## Gap between filled and empty levels, maximum shift of a host atom and defect formation energy of point defects in crystals that contain selenium, calculated

The table below lists gap between filled and empty levels, maximum shift of a host atom and defect formation energy for 9 point defects in crystals that contain selenium. All values were calculated with rVV10 in the unnamed plane-wave code.

| crystal | crystal structure | defect | gap between filled and empty levels (eV) | max. shift of a host atom (Å) | defect formation energy (eV) |
|---|---|---|---|---|---|
| GeSb2Te2Se2 | – | Sb-on-Ge antisite, sheet, cell of 28 atoms | 0.00 | 0.2 | 0.13 |
| PdSeS | P2_1/c | Pd vacancy (site 1 of 2), cell of 23 atoms | 0.00 | 0.3 | 1.44 |
| HfIn2Se3 | P2_1/m | Hf vacancy, cell of 47 atoms | 0.00 | 1.1 | 4.02 |
| Ge2SnPbSe4 | Pm | Cu interstitial, cell of 33 atoms | 0.00 | 0.6 | 0.88 |
| WSe2 | P6_3/mmc | W-on-Se antisite, cell of 24 atoms | 0.00 | 0.2 | 4.84 |
| Ge4TeSe2S | Pm | Ge vacancy (next to 2 Se and 1 Te), cell of 31 atoms | 0.00 | 0.5 | 1.15 |
| MoSe2 | R3m | Mo interstitial, cell of 37 atoms | 0.11 | 0.1 | 5.73 |
| GeSnSe2 | Pmc2_1 | Se vacancy (next to 1 Ge and 2 Sn), cell of 31 atoms | 0.59 | 0.4 | 1.97 |
| Sn2SeS | Pmn2_1 | S-on-Se antisite, cell of 32 atoms | 0.79 | 0.1 | -0.31 |

The defect formation energy ranges from -0.31 eV for the S-on-Se antisite in Sn2SeS to 5.73 eV for the Mo interstitial in MoSe2. In this table the gap between filled and empty levels and the defect formation energy show no clear relation. The 3 crystals that contain sulfur have a mean defect formation energy of 0.76 eV. The others average 2.93 eV.

Defects are taken as neutral, and atoms are exchanged with the pure elements in the energies given.